For 7 films that contain rhenium, the density of states near the Fermi level and work function were calculated with LDA in GPAW. The results are given below.

```
crystal         crystal structure                     film  DOS within 0.2 eV of the Fermi level (states/eV per atom)  work function (eV)
CoRe2Mo(10-10)                  –   9 Å, Mo at the surface                                                      1.184               4.507
AlRe2B2(110)                 Cmmm                    8.8 Å                                                      0.561               5.099
Re2B(101)                  I4/mcm                    5.2 Å                                                      0.670               5.037
CoRe2W(10-10)                   –    9 Å, W at the surface                                                      1.111               4.789
RbKRe4As4(010)               C2/m                    4.0 Å                                                      0.993               4.326
Nb2ReW3(100)                    –  10 Å, Re at the surface                                                      1.147               4.491
CoRe3(10-10)                    –   9 Å, Re at the surface                                                      0.893               4.990
```

- The density of states near the Fermi level mostly decreases as the work function increases, with some exceptions.
- Compare CoRe2Mo(10-10) and RbKRe4As4(010): the work function is 4.507 eV for CoRe2Mo(10-10) and 4.326 eV for RbKRe4As4(010), so CoRe2Mo(10-10) has the larger work function. Its density of states near the Fermi level is nevertheless higher, at 1.184 states/eV per atom against 0.993 states/eV per atom.
- Across the table, AlRe2B2(110) is at the top end of the work function range with 5.099 eV, and RbKRe4As4(010) is at the bottom end with 4.326 eV.